I ran r2SCAN calculations in the unnamed code for 8 point defects in crystals that contain oxygen, and the table collects their gap between filled and empty levels and maximum shift of a host atom.

```
crystal      crystal structure                                     defect  gap between filled and empty levels (eV)  max. shift of a host atom (Å)
PbTiO3                    P4mm          Ti interstitial, cell of 31 atoms                                      0.25                            0.9
Cd2GeSnO6                   R3               Sn vacancy, cell of 39 atoms                                      0.00                            0.9
ZrHf3O8                  I-42m           H interstitial, cell of 25 atoms                                      0.00                            0.5
BaSc2Se4O12                P-1           O interstitial, cell of 39 atoms                                      4.28                            0.4
MnAl2O4                 spinel               Al vacancy, cell of 55 atoms                                      0.00                            0.3
HfO2                    P2_1/c  O vacancy (3-fold site), cell of 23 atoms                                      1.34                            0.1
AlGaO3                     R-3        Al-on-Ga antisite, cell of 40 atoms                                      5.07                            0.1
ZrHfO4                    Pmmn        Zr-on-Hf antisite, cell of 48 atoms                                      4.77                            0.0
```

Sorting by gap between filled and empty levels puts the crystals roughly, but not exactly, in order of falling maximum shift of a host atom. One exception is the Ti interstitial in PbTiO3: its gap between filled and empty levels is larger than that of the Al vacancy in MnAl2O4 (0.25 eV against 0.00 eV), yet its maximum shift of a host atom is larger (0.9 Å against 0.3 Å).